Using r2SCAN in VASP 6.6.1, I worked out the maximum atomic spin moment, mean nearest-neighbour distance and formation energy for 11 crystals that contain iron, and these calculated values make up the table below.

```
crystal,structure,max. spin moment of an atom (μB),mean nearest-neighbour distance (Å),formation energy (eV/atom)
MnFe2CoNi6Pd6,I4mm,3.9,2.5337,-0.1091
K3NaFeCl6,R-3m,3.6,2.6813,-1.8547
FeSn2,I4/mcm,2.5,2.7618,0.1363
MnFeSb,P-62m,3.7,2.6254,0.1359
La2TiFeO6,Amm2,3.6,1.9362,-3.0260
AlGaFe2Co4,P4/nmm,2.9,2.4501,-0.3489
ZnAlFe2Co4,P4/nmm,2.9,2.4432,-0.2418
FeCo3Ni4B4,Amm2,2.8,2.0834,-0.2303
FePdTe2,P-3m1,3.1,2.7728,-0.1250
La2FeO4,Fmmm,3.5,2.1476,-3.0108
TiFeBi2O6,R-3,3.7,2.0707,-1.9084
```

- There is a general tendency for the formation energy to be higher where the mean nearest-neighbour distance is larger.
- One exception concerns K3NaFeCl6 and FeCo3Ni4B4. The mean nearest-neighbour distance is larger for K3NaFeCl6 (2.6813 Å) than for FeCo3Ni4B4 (2.0834 Å), while the formation energy of K3NaFeCl6, at -1.8547 eV/atom, is lower than that of FeCo3Ni4B4, at -0.2303 eV/atom.
- The mean formation energy is -2.6484 eV/atom for the 3 crystals that contain oxygen and -0.3297 eV/atom for all the others.